## Germanium interstitials: defect formation energy and gap between filled and empty levels

This entry covers 10 germanium interstitials. Their defect formation energy and gap between filled and empty levels were calculated with r2SCAN, using VASP.

| crystal | crystal structure | defect | defect formation energy (eV) | gap between filled and empty levels (eV) |
|---|---|---|---|---|
| Si5Ge3 | Amm2 | Ge interstitial, cell of 33 atoms | 4.367 | 0.000 |
| BeCu2GeTe4 | I-4 | Ge interstitial, cell of 41 atoms | 2.145 | 0.078 |
| Ba2ZnGe2O7 | P-42_1m | Ge interstitial, cell of 25 atoms | 3.492 | 2.492 |
| Si2GeN4 | P1 | Ge interstitial, cell of 29 atoms | 5.078 | 1.324 |
| Si9Ge | Cm | Ge interstitial, cell of 31 atoms | 4.500 | 0.000 |
| Si3Ge4Sn | I-42m | Ge interstitial, cell of 33 atoms | 4.129 | 0.000 |
| Ge2SnO6 | C2 | Ge interstitial, cell of 37 atoms | 1.762 | 2.166 |
| Al2Ga2GeO8 | C2/m | Ge interstitial, cell of 27 atoms | 5.298 | 1.526 |
| Mg2TiGeO6 | R3 | Ge interstitial, cell of 41 atoms | 5.885 | 1.833 |
| Si5Ge | Imm2 | Ge interstitial, cell of 31 atoms | 4.521 | 0.000 |

No clear link between gap between filled and empty levels and defect formation energy appears here. Split the table into the 4 crystals that contain oxygen and the rest. The mean gap between filled and empty levels is 2.004 eV for the first group and 0.234 eV for the second.

Only neutral defects are considered. Their energies assume exchange of atoms with the pure elements.